Computed change in volume per atom and distance to the site's neighbours in point defects in crystals that contain zirconium

We calculated the change in volume per atom and distance to the site's neighbours of 20 point defects in crystals that contain zirconium with r2SCAN+D3(BJ)-ATM in the unnamed plane-wave code and give the results in the table.

```
crystal     crystal structure                      defect  change in volume (%)  mean distance to neighbours (Å)
ZrTa3C4                 Pm-3m  Si-doped, cell of 32 atoms                 3.063                            2.420
Zr3N4                   Fd-3m  Si-doped, cell of 28 atoms                 3.008                            2.702
ZrN                 rock salt  Se-doped, cell of 54 atoms                 2.452                            2.542
Zr3CN                     R3c   S-doped, cell of 30 atoms                 2.215                            2.470
LiZrAlPd                F-43m  Mg-doped, cell of 32 atoms                 1.274                            2.792
Zr4Hf                   P-6m2                     16.7% Y                 1.093                            3.253
ZrO2                   P2_1/c                    6.25% Lu                 0.883                            2.235
Zr3Hf3N4O6                 Cm   C-doped, cell of 32 atoms                 0.645                            2.183
ZrHfTi2Si8                 Cm                      25% Ta                 0.426                            2.688
ZrHf2S6                 P-3m1  Cl-doped, cell of 36 atoms                -0.155                            2.676
ZrB2                   P6/mmm  Sc-doped, cell of 54 atoms                -0.168                            2.528
BaSrZr2O6               I-42m  Hf-doped, cell of 40 atoms                -0.208                            2.085
ZrHfTiN3                 P3m1                    11.1% Sc                -0.294                            2.246
ZrHfTe2Se2               P3m1                    12.5% Bi                -0.309                            3.069
ZrSn2SeS5                P3m1   P-doped, cell of 36 atoms                -0.435                            2.621
ZrHf2TiO8               P-42m  Ta-doped, cell of 48 atoms                -0.448                            2.177
Zr5Ga2C3                 R-3m  Ge-doped, cell of 30 atoms                -0.477                            3.136
Zr3Se4S2                   R3  As-doped, cell of 36 atoms                -0.604                            2.647
ZrTiSe2S2                P3m1  As-doped, cell of 24 atoms                -0.715                            2.542
ZrSeS                    C2/m                     8.33% N                -1.503                            2.054
```

Of the crystals in the table, Si-doped ZrTa3C4 has the largest change in volume per atom, 3.063 %, and ZrSeS with 8.33% N the smallest, -1.503 %. Knowing the distance to the site's neighbours of a crystal in this set says little about its change in volume per atom.